We calculated the mean nearest-neighbour distance and elastic constant C44 for 12 crystals with the Heusler structure using PBEsol in VASP, and the results are gathered in the table.

```
crystal  mean nearest-neighbour distance (Å)  C44 (GPa)
MnCo2Si                               2.4074        160
CrGaCo2                               2.4426        152
ZrGaCo2                               2.5886         91
LiZn2Ru                               2.5704         83
TiAlAu2                               2.7601         69
MgAlAg2                               2.7813         65
ScGaCu2                               2.6421         65
LiGaAg2                               2.7043         59
Li2InCu                               2.6819         46
Li2MgTl                               2.8873         39
TmInAu2                               2.9784         32
NaLi2Pb                               3.0072         24
```

The mean nearest-neighbour distance mostly runs against the elastic constant C44. Crystals whose elastic constant C44 is higher generally show a smaller mean nearest-neighbour distance. The trend does not hold for MgAlAg2 compared with Li2InCu. Although MgAlAg2 has the higher elastic constant C44, 65 GPa against 46 GPa, its mean nearest-neighbour distance of 2.7813 Å is larger than the 2.6819 Å of Li2InCu. The largest mean nearest-neighbour distance in the table belongs to NaLi2Pb, at 3.0072 Å. At the other end, MnCo2Si has the smallest mean nearest-neighbour distance, at 2.4074 Å.